Here we consider 9 crystals that contain platinum and report their density of states near the Fermi level, Fermi velocity and volume per atom, which were calculated at the PBE level with GPAW. The mean atomic mass simply reflects the formula of each crystal and is not a calculated result.

\begin{tabular}{lrrrrr}
\hline
crystal & structure & mean atomic mass (u) & DOS within 0.2 eV of the Fermi level (states/eV per atom) & mean Fermi velocity (×10⁵ m/s) & volume per atom (Å³) \\
\hline
InTlPt & half-Heusler & 171.43 & 0.43 & 9.138 & 23.906 \\
AlInPt & half-Heusler & 112.29 & 0.39 & 10.737 & 20.127 \\
HfPt & CsCl type & 186.79 & 0.80 & 6.260 & 18.551 \\
Zn2GaPt & F-43m & 98.89 & 0.30 & 8.881 & 15.062 \\
Pt2Ru & CdI2 type & 163.74 & 1.34 & 4.020 & 14.989 \\
Li2GaPt & F-43m & 69.67 & 0.35 & 8.494 & 14.085 \\
NiPtRu2 & P4mm & 113.98 & 1.26 & 3.669 & 13.558 \\
NiPt & CsCl type & 126.89 & 1.65 & 3.274 & 13.301 \\
CoNi2Pt & P4mm & 92.85 & 1.31 & 2.789 & 12.277 \\
\hline
\end{tabular}

In most cases, a crystal with a larger volume per atom than another also has a higher Fermi velocity. Among the departures from this tendency is InTlPt. Its volume per atom of 23.906 Å³ exceeds the 20.127 Å³ of AlInPt, whereas its Fermi velocity (9.138 ×10⁵ m/s) is lower than the 10.737 ×10⁵ m/s found for AlInPt. The 3 crystals that contain nickel have a mean volume per atom of 13.045 Å³, compared with 17.787 Å³ for the rest.